**Calculated formation energy and mean nearest-neighbour distance of crystals of space group Pm**

Calculations with LDA in SIESTA have now been completed for 13 crystals of space group Pm, and the table presents the resulting formation energy and mean nearest-neighbour distance.

```
crystal      formation energy (eV/atom)  mean nearest-neighbour distance (Å)
Li2H2SO                           -1.34                               1.4335
W2Mo2Te6SeS                       -0.28                               2.5911
Co2Ni2Si3Ge                       -0.57                               2.2548
TaMo3Te3Se5                       -0.51                               2.5868
ReMo3Te3S5                        -0.61                               2.4724
Al2Ga2SbP3                        -0.36                               2.3810
NiPdSiGe                          -0.43                               2.3561
Hf2NbWO8                          -3.23                               2.0050
Mg2ZnCdS3O                        -1.37                               2.1695
Ni2PdIrSi4                        -0.64                               2.3024
NbSn3Se4S4                        -0.43                               2.5311
Cu3Ag3Sn2                          0.06                               2.6933
Sn4Te2SeS                         -0.38                               2.8211
```

In general, the larger the mean nearest-neighbour distance, the higher the formation energy, with some exceptions. This does not hold for TaMo3Te3Se5 and Al2Ga2SbP3. The mean nearest-neighbour distance is 2.5868 Å for TaMo3Te3Se5 and 2.3810 Å for Al2Ga2SbP3, while the formation energy is -0.51 eV/atom and -0.36 eV/atom, so the formation energy of TaMo3Te3Se5 is lower. For the 3 entries that contain oxygen, the mean formation energy amounts to -1.98 eV/atom, as against -0.41 eV/atom for the remainder.